# Films that contain nickel and their mean nearest-neighbour distance and net spin moment per atom

Calculations with LDA in VASP provided the mean nearest-neighbour distance and net spin moment per atom for the 13 films that contain nickel in the following table.

| crystal | crystal structure | film | mean nearest-neighbour distance (Å) | net moment per atom (μB) |
|---|---|---|---|---|
| Li3AlCoNiO6(010) | – | 8 Å, Ni at the surface | 1.88 | 0.08 |
| Ni2CuAg(001) | – | 8 Å, Ag at the surface | 2.41 | 0.12 |
| NiCu(0001) | – | 8 Å, Cu at the surface | 2.42 | 0.16 |
| MnAl2Ni(110) | P4/mmm | 7.8 Å | 2.42 | 0.59 |
| MnZn2Ni(110) | P4/mmm | 5.6 Å | 2.43 | 0.73 |
| FeNi2Cu(001) | – | 8 Å, Fe at the surface | 2.36 | 0.94 |
| Fe2CoNi2Rh(100) | – | 12 Å, Rh at the surface | 2.40 | 0.96 |
| MnNi2Sb(110) | Heusler | 6.2 Å | 2.49 | 0.97 |
| MnNiP(010) | Pnma | 3.4 Å | 2.22 | 0.98 |
| FeNi3(111) | Cu3Au type | 6.0 Å | 2.41 | 1.16 |
| Fe2Ni3(100) | C2/m | 10.6 Å | 2.38 | 1.40 |
| FeCoNi(010) | Imm2 | 3.5 Å | 2.36 | 1.66 |
| Fe2CoNi(110) | P4/mmm | 8.1 Å | 2.35 | 1.90 |

No clear connection between mean nearest-neighbour distance and net spin moment per atom appears in these data. At 1.90 μB, the net spin moment per atom of Fe2CoNi(110) is the largest in the table, while Li3AlCoNiO6(010) has the smallest, 0.08 μB.